**Table of change in volume per atom and distance to the site's neighbours, point defects in crystals that contain ruthenium**

The table lists change in volume per atom and distance to the site's neighbours for 11 point defects in crystals that contain ruthenium. All values were calculated with r2SCAN in VASP 6.6.1.

```
crystal    crystal structure                      defect  change in volume (%)  mean distance to neighbours (Å)
LaAl2Ru2B             P4/mmm                     12.5% C                −0.400                             2.05
TiRuO4               P-42_1m                     12.5% N                 2.375                             2.06
Nb4AlRuC2              P-3m1                       25% B                 0.842                             2.24
LiCrRu2              Heusler  Ir-doped, cell of 32 atoms                 0.138                             2.52
Ru2SiGe               P4/mmm                      25% As                 1.810                             2.58
TiAlRu2              Heusler                      25% Nb                 2.179                             2.64
NbAlRu2               P4/mmm                      25% Ga                 0.153                             2.65
ScRu               CsCl type  Ta-doped, cell of 32 atoms                −0.295                             2.70
Ru4SiGe3                  R3  Co-doped, cell of 32 atoms                −0.728                             2.73
RuTe2                   Pa-3  Bi-doped, cell of 24 atoms                 0.742                             2.77
RuSn2                 I4/mcm  Pt-doped, cell of 24 atoms                 0.626                             2.85
```

Pt-doped RuSn2 has the largest distance to the site's neighbours in the table, 2.85 Å. The smallest distance to the site's neighbours belongs to LaAl2Ru2B with 12.5% C, with 2.05 Å. No clear link between the change in volume per atom and the distance to the site's neighbours appears here.